## Crystals that contain nitrogen and their volume per atom and density

I ran 12 crystals that contain nitrogen through VASP at the PBEsol level. The table gives their volume per atom and density. The mean atomic mass only depends on the formula. It isn't one of the calculated values.

```
crystal            volume per atom (Å³)  mean atomic mass (u)  density (g/cm³)
AlN (NiAs type)                    8.45                  20.5              4.0
AlN (P6_3/mmc)                     9.75                  20.5              3.5
GaAl3N4 (Cm)                      10.68                  25.8              4.0
Al5Ga3N8 (Cm)                     10.79                  28.5              4.4
Ga8N7 (P1)                        12.03                  43.7              6.0
Ba2Ni3N2 (Aea2)                   19.02                  68.4              6.0
CsN (zinc blende)                 31.67                  73.5              3.9
NaPtN (P4/nmm)                    15.22                  77.4              8.4
ScTaN (P-3m1)                     13.77                  80.0              9.6
LuN (rock salt)                   13.06                  94.5             12.0
BiN (P4/nmm)                      19.48                 111.5              9.5
W2N (P-3m1)                       13.20                 127.2             16.0
```

If you sort by density, the mean atomic mass mostly rises along with it. A higher density tends to mean a higher mean atomic mass. The trend breaks for Al5Ga3N8 and CsN. Their densities are 4.4 g/cm³ and 3.9 g/cm³, their mean atomic masses 28.5 u and 73.5 u. So Al5Ga3N8 has the higher density but a lower mean atomic mass. The atoms of CsN are heavier, but CsN is still less dense than Al5Ga3N8. Each atom takes more room, 31.67 Å³ against 10.79 Å³. That explains it. The 4 crystals that contain aluminium have a mean density of 4.0 g/cm³. The others average 8.9 g/cm³. The density ranges from 3.5 g/cm³ for AlN (P6_3/mmc) to 16.0 g/cm³ for W2N.